Niobium-doped crystals: density of states near the Fermi level and substitution energy

Below are density of states near the Fermi level and substitution energy of 10 niobium-doped crystals, calculated with HSE06 using the unnamed code.

```
crystal,crystal structure,defect,DOS within 0.4 eV of the Fermi level (states/eV per atom),substitution energy (eV)
TiAlCu2,Heusler,"Nb-doped, cell of 32 atoms",0.35,0.858
ScInCu,P6_3/mmc,"Nb-doped, cell of 36 atoms",0.44,1.209
TiIr3,Cu3Au type,"Nb-doped, cell of 32 atoms",0.49,0.123
V3Pd,Pm-3n,"Nb-doped, cell of 32 atoms",0.87,0.150
TaPd3,I4/mmm,"Nb-doped, cell of 36 atoms",0.29,0.261
W2B,I4/mcm,"Nb-doped, cell of 24 atoms",0.41,-0.597
Sc2C,CdI2 type,"Nb-doped, cell of 27 atoms",0.58,0.431
TiCo2,cubic Laves,"Nb-doped, cell of 24 atoms",0.91,0.446
HfB2,P6/mmm,"Nb-doped, cell of 24 atoms",0.12,0.821
Mo3Ge,Pm-3n,"Nb-doped, cell of 32 atoms",0.40,-0.651
```

Of all entries, Nb-doped ScInCu has the highest substitution energy (1.209 eV) and Nb-doped Mo3Ge the lowest (-0.651 eV). In this table, density of states near the Fermi level and substitution energy show no clear relation.

Defect energies here are for neutral defects, with atoms exchanged with the pure elements.